# Overview of c-axis product of resistivity and mean free path, Drude plasma energy and mean nearest-neighbour distance in crystals of space group P3m1 that contain gold

Each of the 8 crystals of space group P3m1 that contain gold in the table was calculated with r2SCAN in the unnamed code, and the columns give the resulting c-axis product of resistivity and mean free path, Drude plasma energy and mean nearest-neighbour distance.

\begin{tabular}{lrrr}
\hline
crystal & c-axis product of resistivity and mean free path (×10⁻¹⁶ Ω m²) & Drude plasma energy (eV) & mean nearest-neighbour distance (Å) \\
\hline
Cu2AuSn & 8.749 & 8.41 & 2.60 \\
InNiAuSn & 15.236 & 7.03 & 2.62 \\
In2Cu2Au & 15.805 & 6.88 & 2.60 \\
Al2CuAu & 12.275 & 6.72 & 2.61 \\
InAuPd2Sn & 14.112 & 6.27 & 2.69 \\
NiAuSnSb & 17.081 & 5.91 & 2.64 \\
AgAuPdSn2 & 21.765 & 5.75 & 2.75 \\
AuPd2SnSb & 14.738 & 5.44 & 2.72 \\
\hline
\end{tabular}

The Drude plasma energy generally runs against the mean nearest-neighbour distance: a larger mean nearest-neighbour distance mostly comes with a lower Drude plasma energy. InNiAuSn has a larger mean nearest-neighbour distance than In2Cu2Au (2.62 Å against 2.60 Å), yet its Drude plasma energy is higher: 7.03 eV against 6.88 eV.